# Mean nearest-neighbour distance and density of crystals that contain nickel

Calculations with PET-OMat-S in UPET 0.3.1 give the mean nearest-neighbour distance and density shown here. The set holds 9 crystals that contain nickel. Mean atomic mass needs no calculation. The formula alone gives it.

```
crystal,structure,mean nearest-neighbour distance (Å),mean atomic mass (u),density (g/cm³)
TiNiSi2,Pmn2_1,2.43,40.7,5.2
Co2NiPd2Si10,Immm,2.34,44.7,5.2
Al4Ni3Ag,Im-3m,2.57,49.0,6.2
YZr2Al3Ni3,Ima2,2.58,58.7,5.8
InNiSi,I4mm,2.56,67.2,6.8
Fe3Ni3Pt,R3m,2.50,77.0,10.5
Ni4PtGe3,Pm,2.38,81.0,10.1
CeCdNi4,F-43m,2.63,81.2,9.2
FeCoNiPt,R3m,2.52,92.1,12.2
```

A mean density of 10.9 g/cm³ holds for the 3 crystals that contain platinum. The remaining crystals average 6.4 g/cm³. There is a tendency here. Crystals with a higher density mostly show a higher mean atomic mass too.

Fe3Ni3Pt goes against this. Its density is higher than that of CeCdNi4, 10.5 g/cm³ against 9.2 g/cm³. Yet its mean atomic mass is lower: 77.0 u against 81.2 u. Although its atoms are heavier, CeCdNi4 is less dense than Fe3Ni3Pt. The reason lies in the volumes. Each atom in CeCdNi4 takes up 14.71 Å³, each in Fe3Ni3Pt only 12.13 Å³. Dividing mean atomic mass by volume per atom gives the density.